This table gives density, volume per atom and formation energy for 7 crystals that contain platinum. They were computed in the unnamed code at the PBE level. The column of mean atomic mass is derived from the formula alone and involves no calculation.

<table>
<tr><th>crystal</th><th>structure</th><th>density (g/cm³)</th><th>mean atomic mass (u)</th><th>volume per atom (Å³)</th><th>formation energy (eV/atom)</th></tr>
<tr><td>Sr4Au3PtAs4</td><td>P6_3/mmc</td><td>7.9</td><td>119.68</td><td>25.15</td><td>-0.965</td></tr>
<tr><td>Cd4Pt3</td><td>C2/m</td><td>11.7</td><td>147.84</td><td>21.05</td><td>-0.206</td></tr>
<tr><td>Pt4SiGe3</td><td>R3</td><td>13.0</td><td>128.29</td><td>16.33</td><td>-0.373</td></tr>
<tr><td>Al2Pt</td><td>I4/mcm</td><td>8.4</td><td>83.01</td><td>16.44</td><td>-0.693</td></tr>
<tr><td>PtSi2SnC2</td><td>Imm2</td><td>7.6</td><td>65.66</td><td>14.37</td><td>-0.041</td></tr>
<tr><td>Sr8Au5Pt3As8</td><td>Amm2</td><td>7.9</td><td>119.60</td><td>25.04</td><td>-0.972</td></tr>
<tr><td>Pd2PtRuSi8</td><td>Pmm2</td><td>6.4</td><td>61.14</td><td>15.94</td><td>-0.319</td></tr>
</table>

Crystals with a higher density mostly have a higher mean atomic mass as well. The tendency does not hold for Al2Pt and Sr4Au3PtAs4. Although the density of Al2Pt, 8.4 g/cm³, is higher than that of Sr4Au3PtAs4, 7.9 g/cm³, its mean atomic mass of 83.01 u is lower than the 119.68 u of Sr4Au3PtAs4. Sr4Au3PtAs4 is less dense than Al2Pt even with heavier atoms. Density equals mean atomic mass over volume per atom, and the atoms of Sr4Au3PtAs4 occupy more space (25.15 Å³ against 16.44 Å³). That volume difference is the cause. PBE usually gives volumes slightly larger than measured, and therefore densities slightly too low.